Calculated shear modulus and Debye temperature of crystals that contain tellurium

Calculations with PBEsol in VASP 6.6.1 were made for 12 crystals that contain tellurium, and the shear modulus and Debye temperature obtained from them are listed below.

```
crystal      structure  shear modulus (GPa)  elastic Debye temperature (K)
Li3NbTe3Se         R3m                 3.79                            106
Cs2TeBr3Cl3       Fmm2                 6.24                            127
PbTe           WC type                11.88                            125
MgCd2HgTe4         I-4                13.28                            156
Hg3TeSeS          Imm2                13.58                            143
Cd5HgTe6          P3m1                13.72                            154
Hg2TeSe            R3m                13.78                            139
Cd2TeS           P-4m2                14.87                            180
ZnHg2Te3          P3m1                16.14                            156
Li2Cu2TeSe        P4mm                20.67                            248
EuTe         rock salt                26.72                            200
Li8TeS3          Pm-3m                28.11                            448
```

The shear modulus and the Debye temperature went largely together: a higher shear modulus usually came with a higher Debye temperature. This did not hold for Hg2TeSe and MgCd2HgTe4. The shear modulus of Hg2TeSe was higher (13.78 GPa against 13.28 GPa), while its Debye temperature was lower (139 K against 156 K). The highest shear modulus in the table was that of Li8TeS3, 28.11 GPa, and the lowest was that of Li3NbTe3Se, 3.79 GPa.